Here are 10 crystals that contain zinc with their band gap and mean nearest-neighbour distance. None of these numbers were measured. They come from PBE+D3(BJ) calculations run in GPAW. One column needs no calculation. The mean atomic mass comes straight from the formula. Band gaps calculated with PBE+D3(BJ) are usually smaller than measured ones. Not every crystal here may be possible to make. Calculations of this kind cannot settle that, and some of these crystals exist only on paper.

| crystal | band gap (eV) | mean atomic mass (u) | mean nearest-neighbour distance (Å) |
|---|---|---|---|
| ZnCdC2O6 (R-3) | 3.24 | 30 | 1.479 |
| ZnSnO2 (Pmm2) | 1.28 | 54 | 2.067 |
| ZnCd3Se4 (P-43m) | 0.72 | 90 | 2.532 |
| Zn2AsBr (P2) | 0.43 | 71 | 2.417 |
| Zn2TeS (P3m1) | 0.32 | 73 | 2.409 |
| ZnPTe3 (C2/m) | 0.17 | 96 | 2.489 |
| ZnCdAsCl (P3m1) | 0.00 | 72 | 2.492 |
| ZnGeN2 (P3m1) | 0.00 | 42 | 1.887 |
| Zn2HgSbP (P4mm) | 0.00 | 97 | 2.611 |
| KZn2 (cubic Laves) | 0.00 | 57 | 3.066 |

Sort the crystals by mean nearest-neighbour distance, and the mean atomic mass mostly climbs along with it. KZn2 and ZnPTe3 go against the trend. The mean nearest-neighbour distance is 3.066 Å for KZn2 and 2.489 Å for ZnPTe3. But the mean atomic mass is 57 u for KZn2 and 96 u for ZnPTe3, so it is lower for KZn2. At the top for mean nearest-neighbour distance stands KZn2, with 3.066 Å. At the bottom stands ZnCdC2O6, with 1.479 Å.